This table reports calculated density of states near the Fermi level and defect formation energy for 9 niobium vacancies in crystals that contain nitrogen. The calculations used PBEsol in GPAW.

| crystal | crystal structure | defect | DOS within 0.4 eV of the Fermi level (states/eV per atom) | defect formation energy (eV) |
|---|---|---|---|---|
| NbVCN | P3m1 | Nb vacancy, −1.5% biaxial strain in the (0001) plane, cell of 35 atoms | 0.44 | 3.5 |
| TaNb3N4 | Cm | Nb vacancy (site 2 of 3), cell of 23 atoms | 0.23 | 3.6 |
| TaNb5C2N4 | Cm | Nb vacancy (site 5 of 5), cell of 23 atoms | 0.35 | 3.8 |
| TaNbN2 | P-6m2 | Nb vacancy, cell of 35 atoms | 0.22 | 3.9 |
| Ta2Nb3N5 | P-6m2 | Nb vacancy (site 1 of 2), cell of 39 atoms | 0.23 | 4.1 |
| Nb2CN | P-3m1 | Nb vacancy, cell of 35 atoms | 0.37 | 4.2 |
| Ta2NbN3 | P-6 | Nb vacancy, cell of 35 atoms | 0.20 | 4.5 |
| Hf4Nb2C3N3 | Pm | Nb vacancy (next to 4 C and 2 N), cell of 23 atoms | 0.19 | 4.6 |
| TaNbCN | P3m1 | Nb vacancy, cell of 35 atoms | 0.48 | 4.7 |

The density of states near the Fermi level of the Nb vacancy in TaNbCN, 0.48 states/eV per atom, is the highest density of states near the Fermi level in the set. At the other end lies the Nb vacancy in Hf4Nb2C3N3, with 0.19 states/eV per atom. In this set, defect formation energy and density of states near the Fermi level do not appear to be related in any clear way. Separating the 5 crystals that contain carbon from the others gives mean density of states near the Fermi level values of 0.37 states/eV per atom and 0.22 states/eV per atom, respectively. The defects are neutral, and their energies refer to atoms exchanged with the pure elements.